Calculated distance to the site's neighbours and density of states near the Fermi level for 11 point defects in crystals that contain nitrogen are tabulated here. Method: PBE, program: VASP.

| crystal | crystal structure | defect | mean distance to neighbours (Å) | DOS within 0.4 eV of the Fermi level (states/eV per atom) |
|---|---|---|---|---|
| Zr4C3N | Pm-3m | F-doped, cell of 32 atoms | 2.486 | 0.21 |
| Hf4CN3 | Pm-3m | Zr-doped, cell of 32 atoms | 2.308 | 0.28 |
| Zr2HfN3 | I4/mmm | 16.7% C | 2.296 | 0.29 |
| ZrHf4NbN6 | P3m1 | 8.33% Pb | 2.485 | 0.33 |
| WMoN2 | P3m1 | 25% B | 2.229 | 0.34 |
| Hf3NbN4 | Pm-3m | 16.7% Zr | 2.286 | 0.39 |
| Hf2TiN3 | Immm | 25% Ta | 2.221 | 0.39 |
| TiCrN2 | P4/mmm | 12.5% Fe | 2.148 | 0.40 |
| Ti2CrN3 | P-3m1 | 25% W | 2.175 | 0.46 |
| ZrWN2 | P-6m2 | Mn-doped, cell of 32 atoms | 2.348 | 0.59 |
| Cu4SnN4 | P-43m | 12.5% C | 2.060 | 0.71 |

In most cases a higher density of states near the Fermi level comes with a smaller distance to the site's neighbours. Not every pair follows this. For Mn-doped ZrWN2 the density of states near the Fermi level is 0.59 states/eV per atom, for WMoN2 with 25% B it is 0.34 states/eV per atom, yet the distance to the site's neighbours of Mn-doped ZrWN2, at 2.348 Å, is larger than the 2.229 Å of WMoN2 with 25% B.